Films with (010) faces compared by density of states near the Fermi level, surface energy and net spin moment per atom

This table covers 8 films with (010) faces. It shows density of states near the Fermi level, surface energy and net spin moment per atom. Each value is a PBE result from GPAW.

<table>
<tr><th>crystal</th><th>crystal structure</th><th>film</th><th>DOS within 0.2 eV of the Fermi level (states/eV per atom)</th><th>surface energy (J/m²)</th><th>net moment per atom (μB)</th></tr>
<tr><td>Fe3Co(010)</td><td>Cmmm</td><td>4.0 Å</td><td>1.010</td><td>2.33</td><td>2.5</td></tr>
<tr><td>FeCoB(010)</td><td>Pbcm</td><td>5.0 Å</td><td>1.051</td><td>3.11</td><td>1.1</td></tr>
<tr><td>CoRhAs(010)</td><td>Pnma</td><td>3.8 Å</td><td>1.248</td><td>1.38</td><td>0.6</td></tr>
<tr><td>FeCo2Pt3(010)</td><td>C2/m</td><td>3.8 Å</td><td>1.141</td><td>2.06</td><td>1.5</td></tr>
<tr><td>FeCo(010)</td><td>P2_1/m</td><td>4.0 Å</td><td>0.940</td><td>2.26</td><td>2.3</td></tr>
<tr><td>Co2Si(010)</td><td>Pnma</td><td>3.7 Å</td><td>1.141</td><td>2.10</td><td>0.8</td></tr>
<tr><td>MnCuAs(010)</td><td>Pnma</td><td>3.7 Å</td><td>0.806</td><td>0.90</td><td>1.4</td></tr>
<tr><td>Mn2WB4(010)</td><td>Immm</td><td>4.6 Å</td><td>0.601</td><td>3.24</td><td>0.5</td></tr>
</table>

No clear link between surface energy and net spin moment per atom appears here. A mean net spin moment per atom of 1.9 μB holds for the 4 crystals that contain iron. The remaining crystals average 0.8 μB. Net spin moment per atom spans from 0.5 μB for Mn2WB4(010) to 2.5 μB for Fe3Co(010). So Fe3Co(010) has the largest net spin moment per atom and Mn2WB4(010) the smallest net spin moment per atom.